All entries in the table below, the surface energy, band gap and mean nearest-neighbour distance of 9 films that contain mercury, are results of calculations with PBEsol performed in Quantum ESPRESSO 7.5.

\begin{tabular}{lrrrrr}
\hline
crystal & crystal structure & film & surface energy (J/m²) & band gap (eV) & mean nearest-neighbour distance (Å) \\
\hline
Ca3Hg2(100) & P4/mbm & 12.6 Å & 0.747 & 0.0 & 3.12 \\
CaHgSb(10-10) & P-62m & 6.9 Å & 0.526 & 0.0 & 3.07 \\
LaHg2(11-20) & P6/mmm & 12.5 Å & 0.993 & 0.0 & 3.03 \\
Hg5Te4Se(010) & Cm & 6.8 Å & 0.195 & 0.7 & 2.72 \\
Cd2Hg2Te3Se(11-20) & P3m1 & 6.8 Å & 0.194 & 1.3 & 2.71 \\
Cd3Hg2Se5(100) & I-4m2 & 6.5 Å & 0.304 & 1.0 & 2.60 \\
CdHgSeS(11-20) & R3m & 6.4 Å & 0.312 & 1.1 & 2.52 \\
Zn4HgS5(11-20) & R3m & 3.8 Å & 0.343 & 2.3 & 2.26 \\
ZnHgO2(11-20) & P3m1 & 10.0 Å & 0.352 & 0.7 & 1.95 \\
\hline
\end{tabular}

The surface energy spans a range from 0.194 J/m² for Cd2Hg2Te3Se(11-20) to 0.993 J/m² for LaHg2(11-20). Crystals with a higher surface energy mostly show a smaller band gap, even if a few do not follow this pattern. Compare Zn4HgS5(11-20) with Hg5Te4Se(010). Although Zn4HgS5(11-20) has the higher surface energy (0.343 J/m² versus 0.195 J/m²), its band gap of 2.3 eV is larger than that of Hg5Te4Se(010), which is 0.7 eV. The 4 crystals that contain selenium have a mean surface energy of 0.251 J/m², the others one of 0.592 J/m².